Crystals of space group P3_221 and their elastic constant C33, lattice parameter a and density

Each row of the table is one of 6 crystals of space group P3_221. The columns give the elastic constant C33, lattice parameter a and density from r2SCAN calculations. The unnamed code was used for all of them.

\begin{tabular}{lrrr}
\hline
crystal & C33 (GPa) & a (Å) & density (g/cm³) \\
\hline
HgTe & 35 & 4.677 & 8.310 \\
SnO2 & 46 & 5.276 & 4.987 \\
Te & 59 & 4.622 & 5.817 \\
CdTe & 75 & 4.562 & 6.338 \\
SiO2 & 106 & 4.921 & 2.635 \\
GeO2 & 111 & 4.988 & 4.262 \\
\hline
\end{tabular}

A higher density usually means a lower elastic constant C33 in this table. The link is a tendency, not an exact one. An exception appears with CdTe and SnO2. Of the two, CdTe has the higher density: 6.338 g/cm³ versus 4.987 g/cm³. Its elastic constant C33, however, is higher: 75 GPa versus 46 GPa. The 3 crystals that contain tellurium have a mean density of 6.822 g/cm³. The others have a mean of 3.961 g/cm³.